### Calculated elastic constant C33, maximum zone-centre phonon frequency without LO shift and elastic constant C11 across crystals of space group I4/mmm that contain nitrogen

Calculations with PET-OMat-S in UPET 0.3.1 supplied the elastic constant C33, maximum zone-centre phonon frequency without LO shift and elastic constant C11 shown here for 6 crystals of space group I4/mmm that contain nitrogen.

| crystal | C33 (GPa) | max. phonon at Γ, no LO shift (cm⁻¹) | C11 (GPa) |
|---|---|---|---|
| Sc2GaN3 | 323 | 639.14 | 375.2 |
| Sc2AlN3 | 365 | 708.32 | 410.4 |
| Sc2InN3 | 284 | 558.62 | 364.5 |
| TiNb2CN2 | 440 | 731.93 | 500.0 |
| HfCr2N3 | 433 | 624.47 | 363.0 |
| Th2BiN2 | 80 | 537.77 | 130.5 |

Values of maximum zone-centre phonon frequency without LO shift range from 537.77 cm⁻¹ for Th2BiN2 up to 731.93 cm⁻¹ for TiNb2CN2. Across the table, maximum zone-centre phonon frequency without LO shift mostly increases along with elastic constant C11, so a higher elastic constant C11 tends to mean a higher maximum zone-centre phonon frequency without LO shift.

Sc2InN3 and HfCr2N3 run against this tendency: Sc2InN3 has the higher elastic constant C11 of the two (364.5 GPa against 363.0 GPa), yet its maximum zone-centre phonon frequency without LO shift is lower (558.62 cm⁻¹ against 624.47 cm⁻¹). For Sc2AlN3 708.32 cm⁻¹, Sc2GaN3 639.14 cm⁻¹, Sc2InN3 558.62 cm⁻¹, where one element moves down its group, the maximum zone-centre phonon frequency without LO shift goes down at every step.